For 12 crystals of four elements, we report the volume per atom, density and maximum zone-centre phonon frequency without LO shift as obtained from calculations with PET-MAD-S 1.6, run in UPET. The column with the mean atomic mass is taken from the formula of each crystal rather than from the calculations.

```
crystal     structure  volume per atom (Å³)  mean atomic mass (u)  density (g/cm³)  max. phonon at Γ, no LO shift (cm⁻¹)
KAgPdBr4         Pmmm                 29.75                  81.9             4.57                                249.57
Mg2ZnHgTe4        R3m                 32.83                 103.1             5.22                                294.07
Ta2InSnS4       P-6m2                 21.02                  90.5             7.15                                384.43
Ti3TaSi3Ge       Pmm2                 15.12                  60.2             6.61                                399.16
PdPtIr2Si4         Pm                 14.53                  99.8            11.40                                419.90
Cs2NaYF6        Fm-3m                 18.35                  49.2             4.45                                464.29
HfTi2V2N5        Immm                  9.65                  44.6             7.68                                611.28
Hf3Ti2NbN6       Amm2                 10.94                  67.3            10.22                                628.05
YGa2InN4        I-4m2                 11.70                  49.9             7.08                                642.43
YInB2N4          Pmmm                 10.78                  35.2             5.42                                745.89
Sc3AlInN5        I4mm                 11.08                  34.7             5.20                                782.08
HfTa2SiC4        P3m1                 13.57                  77.1             9.43                                798.25
```

Across the table, crystals with a larger volume per atom tend to have a lower maximum zone-centre phonon frequency without LO shift, although the trend is not strict. One departure from this trend is HfTa2SiC4: its volume per atom of 13.57 Å³ is larger than that of HfTi2V2N5 (9.65 Å³), yet its maximum zone-centre phonon frequency without LO shift, 798.25 cm⁻¹, is higher than the 611.28 cm⁻¹ of HfTi2V2N5. The 5 crystals that contain nitrogen have a mean maximum zone-centre phonon frequency without LO shift of 681.95 cm⁻¹, compared with 429.95 cm⁻¹ for the rest. The maximum zone-centre phonon frequency without LO shift is highest for HfTa2SiC4, with 798.25 cm⁻¹, and lowest for KAgPdBr4, with 249.57 cm⁻¹.